Crystals that contain iron: band gap on the k-point mesh, formation energy and volume per atom

For 13 crystals that contain iron, the band gap on the k-point mesh, formation energy and volume per atom were calculated with PBE+U in VASP and are given in the table. A gap below 0.1 eV counts as zero. The mean atomic mass is not a calculated result but follows from the formula.

| crystal | gap on the k-point mesh (eV) | formation energy (eV/atom) | mean atomic mass (u) | volume per atom (Å³) |
|---|---|---|---|---|
| Rb3Ti7FeO17 (Cm) | 2.13 | -3.137 | 32.8 | 13.5 |
| Fe3NiP4O16 (Pm) | 0.00 | -2.230 | 25.3 | 11.8 |
| Sr4MnFeO6 (Cc) | 1.77 | -2.594 | 46.4 | 15.9 |
| Mn3Fe2O6 (P1) | 0.76 | -1.747 | 33.9 | 11.7 |
| GdFe2Ni6Si3 (C2/c) | 0.00 | -0.496 | 58.8 | 12.5 |
| SrLaFe2O5 (Pmc2_1) | 1.40 | -2.583 | 46.5 | 14.0 |
| Ba4MnFeO6 (Cc) | 2.12 | -2.544 | 63.0 | 18.2 |
| CsIn2FeF10 (Pmma) | 3.71 | -2.840 | 43.5 | 15.7 |
| Cd2FeGeO5 (P4/nmm) | 0.29 | -1.682 | 48.1 | 13.5 |
| Sr5V3Fe2O15 (P-3m1) | 0.00 | -2.667 | 37.7 | 12.4 |
| BaScFe2O5 (P4/nmm) | 1.76 | -2.503 | 41.6 | 12.9 |
| MnFeF4 (P-4m2) | 3.23 | -2.719 | 31.1 | 12.1 |
| ErFe3B4O12 (R32) | 2.48 | -2.586 | 28.5 | 10.2 |

The volume per atom ranges from 10.2 Å³ for ErFe3B4O12 to 18.2 Å³ for Ba4MnFeO6. Crystals with a higher mean atomic mass tend to have a larger volume per atom as well. GdFe2Ni6Si3 does not follow this tendency. Compared with CsIn2FeF10, it has the higher mean atomic mass (58.8 u against 43.5 u), but the smaller volume per atom (12.5 Å³ against 15.7 Å³).

The calculations do not indicate whether each crystal can be made, and some of those listed exist only on paper.